### Calculated maximum zone-centre phonon frequency without LO shift, mean nearest-neighbour distance and minimum optical phonon frequency of crystals that contain arsenic

Here we list 6 crystals that contain arsenic together with their maximum zone-centre phonon frequency without LO shift, mean nearest-neighbour distance and minimum optical phonon frequency. The values are results of PET-OMat-S calculations that we run in UPET 0.3.1.

| crystal | structure | max. phonon at Γ, no LO shift (cm⁻¹) | mean nearest-neighbour distance (Å) | min. optical phonon at Γ (cm⁻¹) |
|---|---|---|---|---|
| NiPtAs | P4/nmm | 246 | 2.4353 | 31 |
| Mg2ZnAs2 | I4/mmm | 315 | 2.4950 | 12 |
| CdGeAs2 | I-42d | 246 | 2.5362 | 39 |
| Ba2TaAsS6 | R-3 | 389 | 2.6039 | −161 |
| In2SbAs | R3m | 191 | 2.7312 | 33 |
| BaCaAsI | Pmm2 | 222 | 3.0028 | 24 |

The minimum optical phonon frequency ranges from −161 cm⁻¹ for Ba2TaAsS6 to 39 cm⁻¹ for CdGeAs2. Most crystals that have a higher maximum zone-centre phonon frequency without LO shift show a lower minimum optical phonon frequency. Compare CdGeAs2 with BaCaAsI: CdGeAs2 has the higher maximum zone-centre phonon frequency without LO shift, 246 cm⁻¹ against 222 cm⁻¹, while its minimum optical phonon frequency of 39 cm⁻¹ is higher than the 24 cm⁻¹ of BaCaAsI.

The table reports imaginary phonon frequencies with a minus sign, so a negative entry tells us that this form of the structure is not stable.